## A survey of mean nearest-neighbour distance, minimum direct gap and ionisation energy in films that contain cadmium

For 11 films that contain cadmium we collect here the mean nearest-neighbour distance, minimum direct gap and ionisation energy, obtained from calculations with PBE in VASP.

| crystal | crystal structure | film | mean nearest-neighbour distance (Å) | minimum direct gap (eV) | ionisation energy (eV) |
|---|---|---|---|---|---|
| CdF2(111) | fluorite | 9.5 Å | 2.3792 | 3.4 | 8.3 |
| CdSnO3(100) | C2/m | 11.6 Å | 2.1024 | 0.9 | 6.9 |
| MgCdSe2(11-20) | P3m1 | 4.3 Å | 2.5466 | 2.6 | 6.2 |
| Cd2SeS(100) | Pmn2_1 | 8.6 Å | 2.5467 | 1.5 | 5.9 |
| Zn4CdSe4S(100) | Imm2 | 8.2 Å | 2.4085 | 1.8 | 5.8 |
| CdHg2S3(11-20) | P3m1 | 8.5 Å | 2.5087 | 1.0 | 5.7 |
| CdSe(110) | – | 13 Å, Se at the surface | 2.6438 | 1.1 | 5.7 |
| ZnCdTeSe(11-20) | R3m | 6.6 Å | 2.5392 | 1.5 | 5.5 |
| MgCdS2(11-20) | R-3m | 15.2 Å | 2.5667 | 0.9 | 5.2 |
| CdSnSbP(11-20) | R3m | 4.4 Å | 2.5583 | 1.1 | 5.1 |
| CdSn2Te3(10-10) | P-3m1 | 11.6 Å | 2.9786 | 0.6 | 4.7 |

The mean nearest-neighbour distance and the ionisation energy broadly run against each other: where the mean nearest-neighbour distance is larger, the ionisation energy is usually lower. A counterexample is provided by Cd2SeS(100) and CdHg2S3(11-20). With a mean nearest-neighbour distance of 2.5467 Å, Cd2SeS(100) lies above CdHg2S3(11-20) at 2.5087 Å, but its ionisation energy, at 5.9 eV, is higher than the 5.7 eV found for CdHg2S3(11-20). It is instructive to look at CdF2(111) and Zn4CdSe4S(100). Their mean nearest-neighbour distance hardly differs (2.3792 Å, 2.4085 Å), but the ionisation energy of CdF2(111) is 8.3 eV and that of Zn4CdSe4S(100) is 5.8 eV.